## Niobium-doped crystals that contain titanium: calculated change in volume per atom, distance to the site's neighbours and density of states near the Fermi level

The values in the table below are the change in volume per atom, distance to the site's neighbours and density of states near the Fermi level of 11 niobium-doped crystals that contain titanium, calculated with r2SCAN using the unnamed plane-wave code.

```
crystal     crystal structure                      defect  change in volume (%)  mean distance to neighbours (Å)  DOS within 0.4 eV of the Fermi level (states/eV per atom)
Ti2CN                  P4/mmm  Nb-doped, cell of 32 atoms                 0.833                           2.1766                                                      0.303
TiC                 rock salt  Nb-doped, cell of 54 atoms                 0.454                           2.1867                                                      0.145
Hf4TiC5                  R-3m  Nb-doped, cell of 30 atoms                −0.780                           2.2635                                                      0.146
ZrHf2Ti2N5               C2/m  Nb-doped, cell of 30 atoms                 0.675                           2.2777                                                      0.360
Ti5Si3               P6_3/mcm  Nb-doped, cell of 48 atoms                 0.355                           2.6300                                                      0.629
ZrTi3Si4                   Pm  Nb-doped, cell of 32 atoms                 0.199                           2.6487                                                      0.363
Ti2TaVSi4                Pmm2  Nb-doped, cell of 32 atoms                 1.338                           2.8141                                                      0.498
TiAl3              Cu3Au type  Nb-doped, cell of 32 atoms                 0.190                           2.8143                                                      0.519
Ti3TaSi3Ge               Pmm2  Nb-doped, cell of 32 atoms                 0.607                           2.8454                                                      0.514
Ti                     P6/mmm  Nb-doped, cell of 48 atoms                 0.173                           2.8808                                                      1.052
Ti2CuAg                  P4mm  Nb-doped, cell of 32 atoms                 0.354                           2.9120                                                      0.566
```

No crystal in the table has a density of states near the Fermi level above that of Nb-doped Ti, which is 1.052 states/eV per atom, or below that of Nb-doped TiC, which is 0.145 states/eV per atom. The density of states near the Fermi level follows the distance to the site's neighbours fairly well, in the sense that crystals whose distance to the site's neighbours is larger mostly have a higher density of states near the Fermi level too. Not every pair fits, though. Nb-doped Ti3TaSi3Ge has a distance to the site's neighbours of 2.8454 Å and Nb-doped Ti5Si3 one of 2.6300 Å, so Nb-doped Ti3TaSi3Ge is the one with the larger distance to the site's neighbours, and still its density of states near the Fermi level of 0.514 states/eV per atom is lower than the 0.629 states/eV per atom of Nb-doped Ti5Si3. Averaged over the 3 crystals that contain carbon, the density of states near the Fermi level is 0.198 states/eV per atom, compared with 0.563 states/eV per atom for the rest.